The table lists the bulk modulus, Poisson's ratio, shear modulus and density of 6 crystals that contain selenium, which I calculated with PBE+D3(BJ) in GPAW.

```
crystal,structure,bulk modulus (GPa),Poisson's ratio,shear modulus (GPa),density (g/cm³)
RuSe2,Pa-3,153.47,0.231,100.5,8.23
MoSeS,P6_3mc,59.49,0.203,44.1,6.23
MoTeSe,Pm,49.04,0.211,35.1,7.55
Hf2SeS3,P3m1,38.96,0.211,27.9,6.61
HfSnSe3S,P3m1,36.41,0.231,23.8,6.50
In2SeS,P-3m1,29.84,0.275,15.8,5.12
```

RuSe2 has the highest density in the table (8.23 g/cm³), and In2SeS has the lowest density (5.12 g/cm³). The bulk modulus and the density tend to go together: a higher bulk modulus mostly comes with a higher density. Compared with Hf2SeS3, MoSeS has a higher bulk modulus (59.49 GPa against 38.96 GPa) and still a density that is lower (6.23 g/cm³ against 6.61 g/cm³).